### Defect formation energy and maximum atomic spin moment calculated for indium vacancies in crystals that contain nitrogen

For 17 indium vacancies in crystals that contain nitrogen we calculated the defect formation energy and maximum atomic spin moment with PBEsol, using Quantum ESPRESSO. The results are collected in the table below.

| crystal | crystal structure | defect | defect formation energy (eV) | max. spin moment of an atom (μB) |
|---|---|---|---|---|
| InAlN2 | I-42d | In vacancy, cell of 31 atoms | 5.779 | 0.17 |
| AlGaIn2N4 | I-4 | In vacancy (site 1 of 2), cell of 31 atoms | 5.662 | 0.17 |
| ScInN2 | P2/m | In vacancy (site 1 of 2), cell of 23 atoms | 4.884 | 0.24 |
| Al2In2PN3 | Pm | In vacancy (next to 2 N and 2 P), −2.4% biaxial strain in the (001) plane, cell of 31 atoms | −1.174 | 0.34 |
| Al2GaInN4 | Pm | In vacancy, cell of 31 atoms | 5.902 | 0.46 |
| AlGaInN3 | Imm2 | In vacancy, cell of 29 atoms | 5.847 | 0.46 |
| GaInN2 | P-4m2 | In vacancy, cell of 31 atoms | 6.009 | 0.46 |
| Al2GaIn3N6 | P31m | In vacancy, cell of 35 atoms | 6.184 | 0.48 |
| Al3GaIn2N6 | Cm | In vacancy (site 2 of 2), cell of 35 atoms | 6.059 | 0.48 |
| Al2In5N7 | C2 | In vacancy (site 1 of 3), cell of 27 atoms | 6.046 | 0.49 |
| InN | zinc blende | In vacancy, cell of 31 atoms | 6.501 | 0.50 |
| Al3In5N8 | Cm | In vacancy (site 3 of 5), cell of 31 atoms | 6.315 | 0.51 |
| Ga2InN3 | P6_3mc | In vacancy, cell of 35 atoms | 5.873 | 0.53 |
| ScGaIn2N4 | P3m1 | In vacancy (site 1 of 2), cell of 31 atoms | 6.468 | 0.54 |
| AlIn5N6 | P3m1 | In vacancy (site 3 of 5), cell of 35 atoms | 6.335 | 0.54 |
| GaIn3N4 | P3m1 | In vacancy (site 1 of 6), cell of 47 atoms | 6.375 | 0.55 |
| GaIn7N8 | P3m1 | In vacancy (site 1 of 7), cell of 47 atoms | 6.416 | 0.55 |

In general, the maximum atomic spin moment tends to be larger where the defect formation energy is higher. This tendency is not without exceptions. The In vacancy in Al2GaIn3N6 has a higher defect formation energy than the In vacancy in Ga2InN3 (6.184 eV against 5.873 eV), yet its maximum atomic spin moment is smaller (0.48 μB against 0.53 μB). The defect formation energy of the In vacancy in InAlN2 (5.779 eV) is close to that of the In vacancy in AlGaInN3 (5.847 eV), whereas their maximum atomic spin moments differ appreciably (0.17 μB and 0.46 μB).

The defects are neutral, and their energies are for atoms exchanged with the pure elements.